# The band gaps of crystals of space group R-3m that contain bromine

This table holds calculated band gaps for 7 crystals of space group R-3m that contain bromine. The method was PBE, run in VASP 6.6.1. The structures used here come from an earlier relaxation with PBEsol. The mean atomic mass comes from the formula alone. No calculation is needed for it.

| crystal | mean atomic mass (u) | band gap (eV) |
|---|---|---|
| Ag5Br2N | 89.15 | 0.00 |
| Ga2SbBr | 85.28 | 0.00 |
| Tl2BrCl | 131.03 | 2.05 |
| Cs2BrCl | 95.29 | 4.65 |
| Cs3RbI2Br2 | 112.23 | 3.93 |
| CuAgBr2 | 82.81 | 0.19 |
| Mn2PBr | 55.19 | 0.00 |

Crystals with a higher mean atomic mass mostly have a larger band gap as well. Check Ag5Br2N and CuAgBr2 for yourself. Ag5Br2N has the higher mean atomic mass (89.15 u, against 82.81 u for CuAgBr2), yet its band gap (0.00 eV) is smaller than that of CuAgBr2 (0.19 eV).